Using PBEsol in VASP, we computed the formation energy and mean nearest-neighbour distance of 9 crystals of space group P3m1. The table summarizes these results. Unlike the other columns, the mean atomic mass comes from the formula.

```
crystal,formation energy (eV/atom),mean nearest-neighbour distance (Å),mean atomic mass (u)
Ta2W3C2N3,-0.7046,2.1866,97.95
SrMgCuAs2,-0.6242,2.6604,65.06
AlInB4N6,-0.6220,1.6277,22.42
Cd4HgTe5,-0.3219,2.8144,128.82
CdHg2PbSe4,-0.2905,2.6821,129.58
AlIn4BP6,-0.0624,2.3697,56.91
MnFeCo9Pt,0.0452,2.4694,69.69
TaAlC2,0.0459,2.0538,57.99
InNiAuPd,0.0993,2.6441,119.23
```

In most cases, the crystals with a higher mean atomic mass also have a larger mean nearest-neighbour distance. Ta2W3C2N3 and SrMgCuAs2 run against this trend. Ta2W3C2N3 has the higher mean atomic mass (97.95 u against 65.06 u). Yet its mean nearest-neighbour distance is smaller (2.1866 Å against 2.6604 Å). The mean nearest-neighbour distance reaches its maximum of 2.8144 Å for Cd4HgTe5. Its minimum, 1.6277 Å, belongs to AlInB4N6.